**Crystals of space group Pmm2 that contain phosphorus: minimum direct gaps**

This entry gives minimum direct gaps for 11 crystals of space group Pmm2 that contain phosphorus. The values come from G0W0@PBE calculations in VASP. Structures were relaxed with PBE before these calculations. Unlike the other columns, the mean atomic mass is derived from the formula.

```
crystal	mean atomic mass (u)	minimum direct gap (eV)
AlInSbP	73.63	0.7
Ga3InAs3P	72.47	0.8
AlIn3As2P2	72.90	0.9
Ga4As3P	66.83	1.2
B4SbAs2P	43.23	1.3
Al4SbAs2P	51.31	1.4
AlGa3As2P2	55.99	1.8
Ga6AsP5	54.01	2.0
Al4As3P	45.46	2.1
Al3GaAs2P2	45.31	2.1
Al3Ga3As2P4	46.99	2.2
```

The mean atomic mass mostly runs against the minimum direct gap. A larger minimum direct gap tends to mean a lower mean atomic mass. Ga6AsP5 goes against this: its minimum direct gap is larger than that of B4SbAs2P (2.0 eV against 1.3 eV), yet its mean atomic mass is higher (54.01 u against 43.23 u). Mean minimum direct gap: 0.8 eV for the 3 crystals that contain indium, 1.8 eV for the rest.